# Table of crystals that contain silicon with their density of states near the Fermi level, elastic constant C13 and estimated Vickers hardness

The following table collects calculated density of states near the Fermi level, elastic constant C13 and estimated Vickers hardness for 6 crystals that contain silicon. We obtain them with PBE in VASP.

| crystal | DOS within 0.2 eV of the Fermi level (states/eV per atom) | C13 (GPa) | estimated Vickers hardness (GPa) |
|---|---|---|---|
| SiGe2Sn (P-4m2) | 0.027 | 37.32 | 5.78 |
| Si3Sn (P3m1) | 0.084 | 27.70 | 6.65 |
| Si6SnC (R3m) | 0.088 | 46.87 | 8.55 |
| Si3C (P-4m2) | 0.123 | 81.65 | 12.04 |
| SiSn (R-3m) | 0.233 | 23.47 | 5.51 |
| SiSn (P-3m1) | 0.288 | 32.96 | 3.05 |

When we move to crystals whose elastic constant C13 is higher, the estimated Vickers hardness mostly becomes higher too. The tendency does not hold for SiGe2Sn and Si3Sn. Although SiGe2Sn has a higher elastic constant C13 (37.32 GPa against 27.70 GPa), its estimated Vickers hardness is lower than that of Si3Sn (5.78 GPa against 6.65 GPa).